### Minimum direct gap, ionisation energy and electron affinity for a set of films with (100) faces

For 17 films with (100) faces, the minimum direct gap, ionisation energy and electron affinity given below were obtained from HSE03 calculations carried out in VASP 6.6.1. Prior to these calculations, all structures were relaxed with PBEsol.

| crystal | crystal structure | film | minimum direct gap (eV) | ionisation energy (eV) | electron affinity (eV) |
|---|---|---|---|---|---|
| KC(100) | Immm | 7.0 Å | 3.8 | 4.56 | 1.0 |
| LaCuSeO(100) | P4/nmm | 6.0 Å | 1.7 | 3.82 | 2.1 |
| HfTiO4(100) | I-4m2 | 3.9 Å | 5.4 | 8.11 | 3.0 |
| Mg4CdS5(100) | I-4m2 | 4.0 Å | 3.7 | 6.77 | 3.1 |
| Bi2SO2(100) | I4/mmm | 3.8 Å | 2.4 | 5.42 | 3.1 |
| ZrTiO4(100) | I-4m2 | 7.8 Å | 4.6 | 7.64 | 3.3 |
| Zn3CdHgSe5(100) | Imm2 | 4.1 Å | 2.4 | 5.86 | 3.5 |
| In3As2N(100) | Imm2 | 4.0 Å | 2.3 | 5.62 | 3.5 |
| Al2GaSb2As(100) | Imm2 | 4.2 Å | 2.1 | 5.53 | 3.5 |
| GaIn2As3(100) | I-4m2 | 8.4 Å | 1.4 | 5.15 | 3.8 |
| PbTe(100) | NiAs type | 8.9 Å | 1.3 | 4.65 | 3.8 |
| Ga3As2P(100) | Imm2 | 7.9 Å | 1.8 | 5.39 | 3.8 |
| TiSnO4(100) | I-4m2 | 7.7 Å | 4.4 | 8.03 | 4.0 |
| Hg3Te2Se(100) | I-4m2 | 6.8 Å | 1.1 | 5.28 | 4.2 |
| HfWO4(100) | P2_1 | 9.8 Å | 0.9 | 4.94 | 4.3 |
| GaInSe2(100) | Pmn2_1 | 6.0 Å | 1.1 | 5.82 | 4.8 |
| GeO2(100) | rutile | 6.6 Å | 4.0 | 9.53 | 5.8 |

The highest ionisation energy in the table belongs to GeO2(100) (9.53 eV), the lowest ionisation energy to LaCuSeO(100) (3.82 eV). Minimum direct gap and ionisation energy are positively correlated in this set: crystals whose minimum direct gap is larger mostly have a higher ionisation energy. The trend does not hold for KC(100) and GaInSe2(100). Although the minimum direct gap of KC(100), 3.8 eV, is larger than that of GaInSe2(100), 1.1 eV, the ionisation energy of KC(100) (4.56 eV) is lower than that of GaInSe2(100) (5.82 eV).